Below are gap between filled and empty levels and maximum atomic spin moment of 8 point defects in crystals that contain zirconium. They come from HSEsol calculations run in VASP. The crystal structures were relaxed beforehand with PBE.

```
crystal    crystal structure                                                      defect  gap between filled and empty levels (eV)  max. spin moment of an atom (μB)
Zr2BrN2Cl                  –                            V-doped, sheet, cell of 24 atoms                                       2.1                              1.00
Zr3HfO8                I-42m                                   Y-doped, cell of 24 atoms                                       0.0                              0.13
ZrO2                P4_2/nmc                                  Nb-doped, cell of 24 atoms                                       1.5                              0.77
ZrTiPb2O6               Pmm2                                   N-doped, cell of 30 atoms                                       1.4                              0.54
ZrHfO4                  P2_1                                  Sc-doped, cell of 24 atoms                                       0.0                              0.19
ZrHf2S6                    –  S vacancy (next to 2 Hf and 1 Zr), sheet, cell of 26 atoms                                       0.4                              0.20
Zr3N4                  Fd-3m                                                    16.7% Al                                       0.0                              0.12
ZrHfSi2O8              I-4m2                  Si vacancy (site 2 of 2), cell of 35 atoms                                       0.1                              0.79
```

Where the gap between filled and empty levels is larger, the maximum atomic spin moment is usually larger too. The tendency does not hold for N-doped ZrTiPb2O6 and the Si vacancy in ZrHfSi2O8. N-doped ZrTiPb2O6 has a larger gap between filled and empty levels (1.4 eV vs. 0.1 eV). Its maximum atomic spin moment is nonetheless smaller (0.54 μB vs. 0.79 μB). The 4 crystals that contain hafnium have a mean gap between filled and empty levels of 0.1 eV. The others average 1.2 eV.